The table lists the density and volume per atom of 6 crystals of space group Pm-3m that contain carbon. All values were calculated with WC in SIESTA 5.4.2.

```
crystal  density (g/cm³)  volume per atom (Å³)
Hf4CN3              13.7                  11.7
Co3SnC               9.2                  11.1
Hf4C3N              13.1                  12.1
AlCo3C               7.1                  10.1
Ti3AlC               4.2                  14.3
AlFe3C               6.6                  10.3
```

In this table, no clear relation is seen between volume per atom and density. To obtain the density, the mean atomic mass is divided by the volume per atom. In units of u and Å³, this quotient is multiplied by 1.6605, and the density is then given in g/cm³. Of all entries, the volume per atom of Ti3AlC is largest (14.3 Å³). That of AlCo3C is smallest (10.1 Å³).